**Crystals that contain bromine: band gap and effective hole mass**

The table covers 10 crystals that contain bromine. Its columns give the band gap and effective hole mass, computed with LAK in VASP. Before these calculations, each crystal structure had been relaxed with PBEsol. Mean atomic mass comes from the chemical formula alone. No calculation was needed for it.

| crystal | structure | band gap (eV) | hole mass (mₑ) | mean atomic mass (u) |
|---|---|---|---|---|
| Cs2Pb2I3Br3 | Cmmm | 1.919 | 0.19 | 130 |
| Li6HS2Br | C2 | 3.903 | 1.46 | 19 |
| BaCaBr2F2 | R3m | 5.254 | 1.87 | 63 |
| CsSnBrCl2 | P4/mmm | 0.724 | 0.08 | 80 |
| CsKIBr | P4mm | 4.367 | 1.42 | 95 |
| CsSnI2Br | P4/mmm | 0.345 | 0.04 | 117 |
| Cs2Ge2I3Br3 | Cm | 0.523 | 0.05 | 103 |
| Cs3I2Br | P4/mmm | 4.485 | 1.10 | 122 |
| Rb2Ge2I3Br3 | Cm | 0.457 | 0.04 | 94 |
| CaH12Br2O6 | P321 | 4.678 | 1.38 | 15 |

On the whole, a crystal with a larger effective hole mass also has a larger band gap. This is a tendency, not a law. Compare Li6HS2Br and Cs3I2Br. Li6HS2Br has the larger effective hole mass, 1.46 mₑ against 1.10 mₑ. But its band gap, 3.903 eV, is smaller than the 4.485 eV of Cs3I2Br.